The following 13 crystals of space group Cm were calculated with PBEsol in VASP 6.6.1. The table gives their density and mean nearest-neighbour distance. Mean atomic masses are taken from the chemical formulas, not from the calculations.

| crystal | mean atomic mass (u) | density (g/cm³) | mean nearest-neighbour distance (Å) |
|---|---|---|---|
| Cd3Hg3Te3SeS2 | 122.07 | 6.699 | 2.620 |
| Hf2MnAs2 | 112.35 | 10.897 | 2.555 |
| AlGa2In3As6 | 80.03 | 5.231 | 2.513 |
| Ga2InAs3 | 79.84 | 5.419 | 2.478 |
| Ga3In3As4P2 | 76.27 | 5.170 | 2.456 |
| Mg5PbTe2Se4 | 74.98 | 4.213 | 2.629 |
| Ga5InAs5P | 72.42 | 5.204 | 2.433 |
| Cu4HgSe2S3 | 70.89 | 6.116 | 2.271 |
| GePbN2O | 64.77 | 6.540 | 1.897 |
| Si5Ge2Sn3 | 64.18 | 4.400 | 2.449 |
| Ge4TeSe2S5 | 61.36 | 4.867 | 2.456 |
| ZrTi7N4 | 40.19 | 5.329 | 2.066 |
| Al2Ga2AsN3 | 38.79 | 4.785 | 1.994 |

Of the crystals in the table, Mg5PbTe2Se4 has the largest mean nearest-neighbour distance, at 2.629 Å, and GePbN2O has the smallest mean nearest-neighbour distance, at 1.897 Å. Ranked by mean nearest-neighbour distance, the crystals largely follow the same ranking in mean atomic mass, but the match is not exact. Mg5PbTe2Se4 is an exception to this: its mean nearest-neighbour distance is larger than that of AlGa2In3As6 (2.629 Å against 2.513 Å), yet its mean atomic mass is lower (74.98 u against 80.03 u). Cd3Hg3Te3SeS2 and Mg5PbTe2Se4 have nearly the same mean nearest-neighbour distance (2.620 Å and 2.629 Å) but clearly different mean atomic mass (122.07 u and 74.98 u).